# Computed formation energy and mean nearest-neighbour distance for a set of crystals of space group P-6m2

The table below collects the formation energy and mean nearest-neighbour distance for 10 crystals of space group P-6m2. Every value comes from a MACE-MPA-0 calculation carried out in MACE 0.3.16.

| crystal | formation energy (eV/atom) | mean nearest-neighbour distance (Å) |
|---|---|---|
| BaSrHf2S6 | -1.7269 | 2.72 |
| Pt3Ru5 | 0.0119 | 2.67 |
| CuRu3 | 0.1549 | 2.64 |
| ScAl2As3 | -0.5530 | 2.64 |
| Al4AsPTe3 | 0.0531 | 2.63 |
| Pd2Ir2SiGe | -0.1831 | 2.53 |
| Cu3Si | 0.0435 | 2.51 |
| FeNi3 | -0.0054 | 2.50 |
| GaCuO2 | -1.0480 | 2.05 |
| Al2CO | -1.3031 | 2.01 |

No clear trend connects the formation energy with the mean nearest-neighbour distance here. Of all entries, CuRu3 has the highest formation energy, at 0.1549 eV/atom, while BaSrHf2S6 has the lowest formation energy, at -1.7269 eV/atom.